Calculated net spin moment per atom, volume per atom and formation energy for crystals that contain chromium

For this part of the report, 10 crystals that contain chromium were calculated with PBE+U in VASP, and their net spin moment per atom, volume per atom and formation energy are given in the table.

| crystal | structure | net moment per atom (μB) | volume per atom (Å³) | formation energy (eV/atom) |
|---|---|---|---|---|
| CrGaPb2O5 | Ima2 | 0.000 | 14.2 | -1.85 |
| Cr2Te2O7 | Imma | 0.727 | 12.8 | -1.52 |
| Mn2CrGaO5 | P6_3/mmc | 1.444 | 12.3 | -1.98 |
| RbCrSe2O8 | P-3m1 | 0.000 | 17.8 | -1.54 |
| Ti2Zn2Cr2O9 | P-3c1 | 0.000 | 10.5 | -2.61 |
| Cr5Tl7O12 | C2/m | 0.625 | 16.2 | -1.59 |
| CrCu4F7 | R3m | 0.000 | 14.9 | -1.78 |
| Sr3MnCrO7 | Aea2 | 0.000 | 12.6 | -2.66 |
| Na3Li5CrO6 | P6_3cm | 0.133 | 12.1 | -1.95 |
| NaCrAsO4 | P-1 | 0.571 | 15.4 | -1.94 |

Across the table, the formation energy did not follow the net spin moment per atom in any clear way.